Here we have 11 films with (311) faces. Their mean nearest-neighbour distance and surface energy were computed with PET-OMAD-S, using UPET.

```
crystal     crystal structure    film  mean nearest-neighbour distance (Å)  surface energy (J/m²)
W(311)                    bcc  13.9 Å                                 2.64                  3.929
SrB6(311)               Pm-3m   3.8 Å                                 1.82                  2.133
Al(311)                   fcc  10.9 Å                                 2.78                  1.108
Ru(311)                   fcc  13.5 Å                                 2.59                  3.289
Nb(311)                   bcc   5.0 Å                                 2.66                  2.558
Rh(311)                   fcc  17.1 Å                                 2.62                  2.660
LiCd(311)               Fd-3m   7.8 Å                                 2.74                  0.804
Al2Pt(311)       antifluorite  10.7 Å                                 2.48                  1.823
Pd(311)                   fcc  10.5 Å                                 2.67                  1.833
Sr(311)                   bcc   6.5 Å                                 3.96                  0.358
In(311)                   fcc   9.7 Å                                 3.15                  0.455
```

If you compare crystals two at a time, the one with the larger mean nearest-neighbour distance mostly has the lower surface energy. The tendency does not hold for W(311) and SrB6(311). The mean nearest-neighbour distance is 2.64 Å for W(311) and 1.82 Å for SrB6(311), while the surface energy is 3.929 J/m² and 2.133 J/m² respectively, so the surface energy of W(311) is higher.

With mean nearest-neighbour distances of 2.64 Å and 2.67 Å, W(311) and Pd(311) are almost alike in this respect, yet their surface energies differ clearly (3.929 J/m² and 1.833 J/m²). The surface energy runs from 0.358 J/m² for Sr(311) up to 3.929 J/m² for W(311).